### The volume per atom and density of crystals that contain gallium from calculation

I ran PBEsol calculations in the unnamed code for 13 crystals that contain gallium, and the table gives their volume per atom and density. I did not calculate the mean atomic mass. It comes directly from the chemical formula.

```json
[
  {"crystal": "Ga2BiSb", "structure": "R3m", "mean atomic mass (u)": 118, "volume per atom (Å³)": 30.1, "density (g/cm³)": 6.49},
  {"crystal": "Ga4Bi2AsP", "structure": "Cm", "mean atomic mass (u)": 100, "volume per atom (Å³)": 26.3, "density (g/cm³)": 6.34},
  {"crystal": "AlGaAu", "structure": "R-3m", "mean atomic mass (u)": 98, "volume per atom (Å³)": 18.3, "density (g/cm³)": 8.90},
  {"crystal": "Ga2InBSb4", "structure": "Pmm2", "mean atomic mass (u)": 94, "volume per atom (Å³)": 27.0, "density (g/cm³)": 5.79},
  {"crystal": "BaAl2Ga2", "structure": "I4/mmm", "mean atomic mass (u)": 66, "volume per atom (Å³)": 22.5, "density (g/cm³)": 4.89},
  {"crystal": "GaCo3Ge2", "structure": "P6/mmm", "mean atomic mass (u)": 65, "volume per atom (Å³)": 13.4, "density (g/cm³)": 8.08},
  {"crystal": "Ga2AsP", "structure": "I-42d", "mean atomic mass (u)": 61, "volume per atom (Å³)": 21.3, "density (g/cm³)": 4.78},
  {"crystal": "Al2Ga4As5N", "structure": "Pm", "mean atomic mass (u)": 60, "volume per atom (Å³)": 20.2, "density (g/cm³)": 4.94},
  {"crystal": "YGaP2", "structure": "P3m1", "mean atomic mass (u)": 55, "volume per atom (Å³)": 25.1, "density (g/cm³)": 3.64},
  {"crystal": "TaNbGa2O8", "structure": "I-42d", "mean atomic mass (u)": 45, "volume per atom (Å³)": 12.2, "density (g/cm³)": 6.16},
  {"crystal": "NbGaO4", "structure": "P-4m2", "mean atomic mass (u)": 38, "volume per atom (Å³)": 10.2, "density (g/cm³)": 6.17},
  {"crystal": "GaBP2", "structure": "R3m", "mean atomic mass (u)": 36, "volume per atom (Å³)": 15.6, "density (g/cm³)": 3.79},
  {"crystal": "Sc4GaN5", "structure": "Immm", "mean atomic mass (u)": 32, "volume per atom (Å³)": 10.8, "density (g/cm³)": 4.90}
]
```

- In this set, Ga2BiSb has the largest volume per atom and NbGaO4 the smallest volume per atom, with values of 30.1 Å³ and 10.2 Å³.
- Where the volume per atom is larger, the mean atomic mass is mostly higher too.
- Against this trend, YGaP2 has a mean atomic mass of 55 u, which is lower than the 98 u of AlGaAu, although its volume per atom of 25.1 Å³ is larger than the 18.3 Å³ of AlGaAu.